**Overview of the band gaps of crystals that contain phosphorus**

The following table contains calculated band gaps for 9 crystals that contain phosphorus. The calculations were done with LDA in VASP. Before these calculations, I relaxed all structures with PBEsol. The column with the mean atomic mass is determined by the formula of each crystal rather than by the calculations.

| crystal | structure | band gap (eV) | mean atomic mass (u) |
|---|---|---|---|
| BP | wurtzite | 0.873 | 20.89 |
| AlP | wurtzite | 1.810 | 28.98 |
| BiSbAsPO8 | Pm | 3.216 | 47.05 |
| AlGaInP3 | Imm2 | 1.351 | 50.74 |
| AsP | R3m | 0.000 | 52.95 |
| Ga3AsP2 | I-4m2 | 1.178 | 57.67 |
| LaFePO | P4/nmm | 0.000 | 60.43 |
| GeSnP2 | I-42d | 0.000 | 63.32 |
| YCdPt2P | P4/nmm | 0.000 | 124.49 |

Crystals with a larger band gap tend to have a lower mean atomic mass, although the trend is not without exceptions. This does not hold for BiSbAsPO8 and BP. Although the band gap of BiSbAsPO8 is larger (3.216 eV compared with 0.873 eV), its mean atomic mass of 47.05 u is higher than the 20.89 u of BP.